Calculated minimum direct gaps of crystals of space group P3m1 that contain sulfur

This entry collects minimum direct gaps for 8 crystals of space group P3m1 that contain sulfur. The values come from HSE06 calculations carried out in the unnamed code. Structural relaxation was carried out separately, with r2SCAN, before these values were calculated. No calculation is needed for the mean atomic mass, which is determined by the formula.

```
crystal     mean atomic mass (u)  minimum direct gap (eV)
AlAgS2                     49.74                    2.943
AgGaS2                     60.43                    2.101
ZnCd5S6                    68.32                    2.189
Zn6Te3Se2S                 80.42                    1.438
Cd3HgS4                    83.26                    1.537
HgGeS                     101.76                    1.868
Cd6Te3Se2S                103.94                    0.958
Cd3Te2S                   104.08                    0.991
```

Of the crystals listed, AlAgS2 has the largest minimum direct gap (2.943 eV) and Cd6Te3Se2S the smallest (0.958 eV). There is a broad tendency for the minimum direct gap to fall as the mean atomic mass rises, with some exceptions. Compare HgGeS and Zn6Te3Se2S: the mean atomic mass is higher for HgGeS (101.76 u as opposed to 80.42 u), yet the minimum direct gap of HgGeS is larger, at 1.868 eV against 1.438 eV. Averaged over the 3 crystals that contain tellurium, the minimum direct gap is 1.129 eV, compared with 2.128 eV for the others.